For 15 films with (100) faces, I calculated the surface energy, band gap and electron affinity with r2SCAN in the unnamed plane-wave code, and the results are in the table below.

| crystal | crystal structure | film | surface energy (J/m²) | band gap (eV) | electron affinity (eV) |
|---|---|---|---|---|---|
| CaPbH4(100) | Pmn2_1 | 9.0 Å | 0.267 | 1.32 | 2.1 |
| SrCu2SiS4(100) | I-42m | 12.3 Å | 0.411 | 1.80 | 3.1 |
| CuSbS2(100) | Pnma | 12.0 Å | 0.482 | 0.31 | 4.8 |
| KNa2AsO4(100) | I-42m | 5.7 Å | 0.544 | 4.00 | 2.2 |
| TaVO5(100) | Pmn2_1 | 3.8 Å | 0.598 | 2.61 | 4.6 |
| SnSiO4(100) | I-4 | 5.3 Å | 0.659 | 3.20 | 4.8 |
| Ga2InAs3(100) | I-4m2 | 6.2 Å | 0.693 | 0.46 | 4.6 |
| In3AsP2(100) | Imm2 | 6.3 Å | 0.709 | 0.86 | 4.5 |
| AlGa4P5(100) | Imm2 | 3.9 Å | 0.740 | 2.31 | 3.6 |
| CaCu2O3(100) | Pmmn | 4.1 Å | 0.919 | 0.36 | 4.4 |
| MgTaNbO6(100) | P-42_1m | 4.7 Å | 1.117 | 3.53 | 4.7 |
| Sc3GaN4(100) | I4/mmm | 11.2 Å | 1.188 | 1.23 | 2.7 |
| ZrO2(100) | P4_2/nmc | 9.0 Å | 1.626 | 3.49 | 1.8 |
| ZrHfO4(100) | P2_1 | 15.3 Å | 1.812 | 4.02 | 3.5 |
| Sc3Al2N5(100) | C2/m | 13.9 Å | 1.998 | 1.33 | 3.3 |

Between the electron affinity and the band gap there is no clear connection in these results.